Crystals that contain phosphorus, minimum direct gap and formation energy

I calculated the minimum direct gap and formation energy of 11 crystals that contain phosphorus with PBEsol, using GPAW 26.7.0, and collected the results in the table below. Unlike the other columns, the mean atomic mass needs no calculation beyond the formula.

\begin{tabular}{lrrrr}
\hline
crystal & structure & minimum direct gap (eV) & formation energy (eV/atom) & mean atomic mass (u) \\
\hline
Rb2PNO6 & Pm & 3.043 & -1.555 & 31.2 \\
Al6As5P & P3m1 & 1.935 & -0.451 & 47.3 \\
AlInAsP & Pmn2\_1 & 0.867 & -0.335 & 61.9 \\
K4ZnP2 & C222\_1 & 1.186 & -0.366 & 40.5 \\
GaInAsP & R3m & 0.313 & -0.268 & 72.6 \\
Cs4HgP2 & R-3m & 1.135 & -0.387 & 113.5 \\
TiCoP & half-Heusler & 2.234 & -1.094 & 45.9 \\
Ca2MgP2H4O10 & P-1 & 5.701 & -2.319 & 17.4 \\
AlTlAsP & Cc & 0.418 & -0.166 & 84.3 \\
Rb4HgP2 & R-3m & 0.930 & -0.353 & 86.3 \\
AuBiP2O7 & C2 & 3.220 & -1.603 & 52.7 \\
\hline
\end{tabular}

The formation energy ranges from −2.319 eV/atom for Ca2MgP2H4O10 up to −0.166 eV/atom for AlTlAsP. As a rule, the formation energy is lower where the minimum direct gap is larger, though not in every case.

This does not hold for K4ZnP2 and Cs4HgP2: K4ZnP2 has the larger minimum direct gap of the two, 1.186 eV against 1.135 eV, and still the higher formation energy, −0.366 eV/atom against −0.387 eV/atom. The 3 crystals that contain oxygen have a mean formation energy of −1.826 eV/atom, the others one of −0.427 eV/atom.